This brief covers 16 crystals of space group I4/mcm. The mean nearest-neighbour distance, formation energy and density in the table come from my PBE calculations in VASP. The mean atomic mass is not a calculated result. It follows directly from the formula.

```
crystal  mean nearest-neighbour distance (Å)  formation energy (eV/atom)  mean atomic mass (u)  density (g/cm³)
CaRuO3                                  2.08                     −1.7946                 37.83            5.360
CaIrO3                                  2.08                     −1.5780                 56.06            7.730
GaBiO3                                  2.09                     −1.4074                 65.34            9.063
MgSnO3                                  2.09                     −1.7358                 38.20            5.193
Fe5SiB2                                 2.10                     −0.3570                 41.12            6.994
SrPbO3                                  2.28                     −1.6956                 68.56            7.394
LuBiO3                                  2.29                     −1.6373                 86.39            8.894
Ni2Ir                                   2.39                      0.3645                103.20           12.668
Ga2Pd                                   2.67                     −0.4142                 81.96            8.029
Zr5Si3                                  2.71                     −0.8077                 67.55            5.854
GaTe                                    2.85                     −0.2330                 98.66            5.723
MgRuSn4                                 2.87                     −0.1938                100.04            7.467
TiSb2                                   2.90                     −0.3917                 97.13            7.377
PdPb2                                   3.00                     −0.2001                173.61           11.823
CsGeBr3                                 3.03                     −1.2033                 89.05            4.193
ZnPb2                                   3.04                      0.0575                159.93            9.964
```

On the whole, the mean atomic mass follows the mean nearest-neighbour distance: a larger mean nearest-neighbour distance mostly comes with a higher mean atomic mass. CsGeBr3 and Ni2Ir do not fit the tendency. With 3.03 Å against 2.39 Å, CsGeBr3 has the larger mean nearest-neighbour distance, while its mean atomic mass of 89.05 u is lower than the 103.20 u of Ni2Ir. I find another exception in Zr5Si3 and LuBiO3: Zr5Si3 has the larger mean nearest-neighbour distance of the two (2.71 Å versus 2.29 Å) and still shows a lower mean atomic mass (67.55 u versus 86.39 u). With mean nearest-neighbour distances of 3.00 Å and 3.03 Å, PdPb2 and CsGeBr3 are almost alike. Their mean atomic masses, 173.61 u and 89.05 u, are not.